Crystals that contain bromine, calculated band gaps

VASP calculations with G0W0@PBEsol give the band gaps listed here for 7 crystals that contain bromine. Before these calculations, each structure was relaxed with PBE+D3(BJ). The mean atomic mass is not a calculated result. It follows from the formula.

| crystal | structure | mean atomic mass (u) | band gap (eV) |
|---|---|---|---|
| AuBr | I4_1/amd | 138.4 | 2.4 |
| CuBr | zinc blende | 71.7 | 1.3 |
| NbSe2Br2 | C2/m | 82.1 | 1.2 |
| In2PBr | R3m | 85.1 | 1.6 |
| AuBr | P4_2/ncm | 138.4 | 2.5 |
| SbBr3 | C2/m | 90.4 | 3.2 |
| Sb2IBrO2 | P4mm | 80.4 | 1.9 |

Band gap ranges from 1.2 eV for NbSe2Br2 to 3.2 eV for SbBr3. Crystals with a larger band gap mostly have a higher mean atomic mass as well. The trend fails for SbBr3 against AuBr (I4_1/amd). Band gap: 3.2 eV and 2.4 eV. Mean atomic mass: 90.4 u and 138.4 u. So SbBr3 has the larger band gap, yet its mean atomic mass is lower.